# Crystals that contain silicon, calculated density of states near the Fermi level and mean nearest-neighbour distance

Below are density of states near the Fermi level and mean nearest-neighbour distance of 12 crystals that contain silicon, all computed with WC in Quantum ESPRESSO.

```
crystal   structure  DOS within 0.2 eV of the Fermi level (states/eV per atom)  mean nearest-neighbour distance (Å)
CoSi      CsCl type                                                       0.90                                 2.39
ZrTiSi       P4/nmm                                                       0.85                                 2.69
TiRuSi2      P4/mmm                                                       0.58                                 2.64
WSi2         P6/mmm                                                       0.41                                 2.52
BaSi2     CdI2 type                                                       0.37                                 2.70
TiMoSi4      P4/mmm                                                       0.34                                 2.62
BaPtSi3        I4mm                                                       0.33                                 2.64
Ti2WSi6        C222                                                       0.28                                 2.54
NbMoSi4      P4/mmm                                                       0.25                                 2.63
WMoSi3Ge       Amm2                                                       0.10                                 2.61
WMoSi4       P4/mmm                                                       0.09                                 2.60
Si2GeSn         R3m                                                       0.06                                 2.45
```

Here density of states near the Fermi level says little about mean nearest-neighbour distance. Density of states near the Fermi level ranges from 0.06 states/eV per atom for Si2GeSn to 0.90 states/eV per atom for CoSi.